**Values of substitution energy, distance to the site's neighbours and change in volume per atom across point defects in crystals that contain arsenic**

The table lists the substitution energy, distance to the site's neighbours and change in volume per atom of 12 point defects in crystals that contain arsenic, calculated with PET-OMat-S in UPET.

| crystal | crystal structure | defect | substitution energy (eV) | mean distance to neighbours (Å) | change in volume (%) |
|---|---|---|---|---|---|
| GaAs | zinc blende | Na-doped, cell of 32 atoms | 1.84 | 2.6883 | 1.7 |
| AlInAsP | Pm | Sn-doped, cell of 24 atoms | 1.79 | 2.7026 | 2.2 |
| Ga8SbAs7 | R3m | Pb-doped, cell of 48 atoms | 1.39 | 2.7575 | 1.7 |
| GaAl3As4 | R3m | Cd-doped, cell of 32 atoms | 1.28 | 2.6047 | 1.4 |
| RbSn2AsBr2 | P-6m2 | S-doped, cell of 24 atoms | 0.95 | 3.2570 | −0.5 |
| Al4AsP3 | Amm2 | Te-doped, −1.2% biaxial strain in the (001) plane, cell of 32 atoms | 0.75 | 2.6375 | 0.7 |
| LiFeAs | P4/nmm | Ge-doped, cell of 24 atoms | 0.66 | 2.4070 | 0.1 |
| Al4SbAs2P | R3m | Si-doped, cell of 32 atoms | 0.55 | 2.4298 | −1.8 |
| In4AsP3 | R3m | Sn-doped, cell of 32 atoms | 0.54 | 2.5892 | 0.4 |
| BaPd2As2 | I4/mmm | Y-doped, cell of 25 atoms | −0.27 | 3.4064 | −2.1 |
| AlIn2Sb2As | P3m1 | Se-doped, cell of 24 atoms | −0.78 | 2.7490 | −1.1 |
| NbAs | I4_1md | Zr-doped, cell of 36 atoms | −0.78 | 2.6851 | 0.7 |

A higher substitution energy mostly goes with a larger change in volume per atom. The trend does not hold for S-doped RbSn2AsBr2 and Zr-doped NbAs. Although the substitution energy of S-doped RbSn2AsBr2 is higher (0.95 eV versus −0.78 eV), its change in volume per atom, −0.5 %, is smaller than that of Zr-doped NbAs, 0.7 %. Although Si-doped Al4SbAs2P and Sn-doped In4AsP3 share almost the same substitution energy (0.55 eV, 0.54 eV), their changes in volume per atom differ clearly, at −1.8 % and 0.4 %. A mean substitution energy of 1.50 eV is found for the 3 crystals that contain gallium, against 0.38 eV for all others.